Crystals of space group Cm: mean nearest-neighbour distance, effective electron mass and minimum optical phonon frequency

Calculations with rev-vdW-DF2 in VASP 6.6.1 give the mean nearest-neighbour distance, effective electron mass and minimum optical phonon frequency of the 6 crystals of space group Cm shown in the table.

```
crystal    mean nearest-neighbour distance (Å)  electron mass (mₑ)  min. optical phonon at Γ (cm⁻¹)
PtSnSe2S2                               2.4911               0.356                            81.84
W3TeSe2S3                               2.4850               0.599                           101.16
GaInS2                                  2.4176               0.279                            78.42
B3AsN2                                  1.5669               0.443                           237.53
B3PN2                                   1.5471               0.414                           301.06
AlB4N5                                  1.4678               0.882                           124.52
```

In general, the larger the mean nearest-neighbour distance, the lower the minimum optical phonon frequency, although the trend is not strict. The trend does not hold for every pair. PtSnSe2S2 has the larger mean nearest-neighbour distance (2.4911 Å against 2.4176 Å), yet its minimum optical phonon frequency is higher than that of GaInS2 (81.84 cm⁻¹ against 78.42 cm⁻¹).